## Calculated band gaps of crystals of space group P4/mmm

Calculations with r2SCAN0, carried out in VASP, provide the band gaps of the 11 crystals of space group P4/mmm listed below. Structural relaxation was carried out in advance with PBE, not with the method used for the values reported here. It should be kept in mind that the mean atomic mass follows from the composition and was not calculated.

```
crystal     band gap (eV)  mean atomic mass (u)
Sr2SeS               4.23                  71.6
BaSrHf2O6            6.21                  67.8
Cs2LiLaCl6           5.93                  62.4
Ce3HfO8              4.37                  60.6
Ba2ScTaO6            3.27                  59.7
Ba2ZrSnO6            5.87                  58.1
Ce3SnO8              3.30                  55.6
Ce3TiO8              3.50                  49.7
YSc2InN4             2.40                  43.7
AlTlH4               1.58                  39.2
ScAlN2               2.90                  25.0
```

At 6.21 eV, the band gap of BaSrHf2O6 is the largest in this set. That of AlTlH4, at 1.58 eV, is the smallest. A tendency is apparent: where the band gap is larger, the mean atomic mass is usually higher as well. The tendency is not followed by Cs2LiLaCl6 and Sr2SeS. Here Cs2LiLaCl6 has the larger band gap, 5.93 eV compared with 4.23 eV, while its mean atomic mass of 62.4 u is lower than the value of 71.6 u for Sr2SeS. Averaged over the 3 crystals that contain barium, the band gap is 5.12 eV. For the others, the average is 3.53 eV.